# Comparing bulk modulus, shear modulus and volume per atom across crystals of space group P-4m2 that contain tin

Below are 8 crystals of space group P-4m2 that contain tin. Their bulk modulus, shear modulus and volume per atom come from calculations with PBEsol in the unnamed plane-wave code.

| crystal | bulk modulus (GPa) | shear modulus (GPa) | volume per atom (Å³) |
|---|---|---|---|
| Sc2Au2GeSn | 104.47 | 47 | 20.953 |
| In2Ni2SnSb | 92.68 | 36 | 19.622 |
| GeSn2C | 78.24 | 39 | 21.648 |
| In2Cu2SnSb | 72.20 | 16 | 21.389 |
| SiGe2Sn | 64.14 | 41 | 24.649 |
| In2Ag2SnSb | 63.86 | 5 | 24.450 |
| Ge3Sn | 58.43 | 36 | 25.686 |
| SiSn3 | 49.75 | 27 | 30.733 |

The volume per atom is largest for SiSn3, at 30.733 Å³. It is smallest for In2Ni2SnSb, at 19.622 Å³. There is a trend in the table. Crystals with a larger volume per atom tend to have a lower bulk modulus. The trend does not hold for Sc2Au2GeSn and In2Ni2SnSb. Sc2Au2GeSn has a volume per atom of 20.953 Å³ and In2Ni2SnSb one of 19.622 Å³. Still, the bulk modulus of Sc2Au2GeSn is higher: 104.47 GPa against 92.68 GPa.